**Crystals that contain boron: band gaps**

The table below covers 6 crystals that contain boron. The band gaps in it were calculated with revPBE, using SIESTA 5.4.2. The structures weren't relaxed again. They had been relaxed with rev-vdW-DF2 before. The mean atomic mass is set by the formula alone, and the calculations don't enter into it.

```
crystal    structure  mean atomic mass (u)  band gap (eV)
ScB2N3          Amm2                 18.10            0.4
AlB2N3          Amm2                 15.10            3.3
Al3B3AsN5       P3m1                 21.53            0.0
In3B3AsN5       P3m1                 43.49            0.0
Ga3B3AsN5       P3m1                 32.21            0.0
InB2N3          Amm2                 29.74            0.3
```

A crystal with a larger band gap here usually has a lower mean atomic mass, though it isn't a strict rule. Not every crystal fits, though. InB2N3 has a band gap of 0.3 eV against 0.0 eV for Al3B3AsN5, but its mean atomic mass, at 29.74 u, is higher than the 21.53 u of Al3B3AsN5. The 3 crystals that contain arsenic have a mean band gap of 0.0 eV, and the rest have one of 1.3 eV.

It is worth keeping in mind that some of these crystals exist only on paper. The calculations say nothing about whether each one can actually be made.